# Crystals of space group P4/mmm and their volume per atom and minimum direct gap

Here we compare 16 crystals of space group P4/mmm. For each, the table gives the volume per atom and minimum direct gap. These were calculated with LDA, using CP2K 2026.2.

| crystal | volume per atom (Å³) | minimum direct gap (eV) |
|---|---|---|
| LaYGa2O6 | 11.03 | 2.909 |
| Cs2CdCl2F2 | 26.73 | 3.658 |
| ZrTiGe2O6 | 12.26 | 1.447 |
| Na2CdCl2F2 | 22.12 | 3.634 |
| KLaTi2O6 | 11.50 | 1.988 |
| Ca3MgO4 | 12.41 | 3.640 |
| Rb2CdCl2F2 | 25.11 | 3.822 |
| Mg3ZnO4 | 9.31 | 3.614 |
| LaSc2S4I | 29.05 | 0.428 |
| MgSiF6 | 12.89 | 2.002 |
| YAlN2 | 11.66 | 0.661 |
| K2CdCl2F2 | 23.98 | 3.922 |
| NaBiS2 | 22.01 | 0.366 |
| SnPb3Te4 | 31.72 | 0.193 |
| TiSn3O6 | 12.26 | 1.152 |
| Tl3I2Br | 32.52 | 1.538 |

Tl3I2Br has the largest volume per atom here, 32.52 Å³. Mg3ZnO4 has the smallest, 9.31 Å³. In this table, knowing the minimum direct gap of a crystal tells us little about its volume per atom. Consider the 6 crystals that contain oxygen. Their volume per atom averages 11.46 Å³. For all other crystals, the average is 23.78 Å³. The series Na2CdCl2F2 22.12 Å³, K2CdCl2F2 23.98 Å³, Rb2CdCl2F2 25.11 Å³, Cs2CdCl2F2 26.73 Å³ replaces one element by the next one down its group. The volume per atom goes up every time. Compare Cs2CdCl2F2 with Ca3MgO4. The minimum direct gap is almost equal, 3.658 eV against 3.640 eV. The volume per atom, however, is 26.73 Å³ against 12.41 Å³.